The table below lists the substitution energy and maximum gap near the Fermi level of 9 silicon-doped crystals. I calculate all values with r2SCAN in VASP 6.6.1.

| crystal | crystal structure | defect | substitution energy (eV) | max. gap near the Fermi level (eV) |
|---|---|---|---|---|
| Na7Al3O8 | P-1 | Si-doped, cell of 36 atoms | 1.699 | 3.22 |
| AlAs | wurtzite | Si-doped, cell of 48 atoms | 2.547 | 1.99 |
| GeSe2 | I-42d | Si-doped, cell of 48 atoms | −0.600 | 1.98 |
| Al2Ga4As3P3 | Pm | Si-doped, cell of 24 atoms | 2.222 | 1.14 |
| BaO2 | I4/mmm | Si-doped, cell of 24 atoms | 4.215 | 1.13 |
| MgSe | wurtzite | Si-doped, cell of 72 atoms | 5.766 | 1.12 |
| InAg2BiS4 | Pmn2_1 | Si-doped, cell of 32 atoms | 0.364 | 1.08 |
| Ag2CO3 | P2_1/m | Si-doped, cell of 36 atoms | −3.387 | 0.63 |
| CdSe | wurtzite | Si-doped, cell of 36 atoms | 4.291 | 0.38 |

The substitution energy is highest for Si-doped MgSe, at 5.766 eV, and lowest for Si-doped Ag2CO3, at −3.387 eV. Sorting by substitution energy does not bring the maximum gap near the Fermi level into any clear order in this set.

The defects are neutral, and their energies refer to atoms exchanged with the pure elements.